For 9 crystals that contain palladium, the density of states near the Fermi level and mean nearest-neighbour distance given below were calculated at the PBE level using CP2K. Mean atomic mass is included as a quantity fixed by the formula, independent of the calculations.

| crystal | structure | mean atomic mass (u) | DOS within 0.2 eV of the Fermi level (states/eV per atom) | mean nearest-neighbour distance (Å) |
|---|---|---|---|---|
| Co2PdSi6 | P-3m1 | 43.64 | 0.248 | 2.311 |
| NiPdIr2Si4 | Pm | 82.74 | 0.258 | 2.393 |
| LaPd2P2 | I4/mmm | 82.74 | 0.302 | 2.562 |
| NiPd2Si6 | Immm | 48.89 | 0.305 | 2.401 |
| PdSi | P2_13 | 67.25 | 0.330 | 2.575 |
| Ni3PdSi2Sn2 | Pm | 72.01 | 0.500 | 2.394 |
| Ni3PdPt2Si2 | Pm | 91.10 | 0.541 | 2.401 |
| MnFePd | P3m1 | 72.40 | 0.750 | 2.626 |
| PdPt4 | C2/m | 177.35 | 1.927 | 2.785 |

In terms of mean nearest-neighbour distance, PdPt4 (2.785 Å) and Co2PdSi6 (2.311 Å) mark the two ends of the range. Density of states near the Fermi level and mean nearest-neighbour distance broadly go together in this set, with a higher density of states near the Fermi level usually matched by a larger mean nearest-neighbour distance. Ni3PdSi2Sn2 and LaPd2P2 run against this tendency. The density of states near the Fermi level of Ni3PdSi2Sn2 is higher (0.500 states/eV per atom against 0.302 states/eV per atom), yet its mean nearest-neighbour distance is smaller (2.394 Å against 2.562 Å). A further exception concerns Ni3PdPt2Si2 and PdSi. Ni3PdPt2Si2 has the higher density of states near the Fermi level (0.541 states/eV per atom against 0.330 states/eV per atom), yet its mean nearest-neighbour distance (2.401 Å) is smaller than that of PdSi (2.575 Å).

Calculations of this kind do not establish whether all of these crystals can be made, and some of them exist only on paper.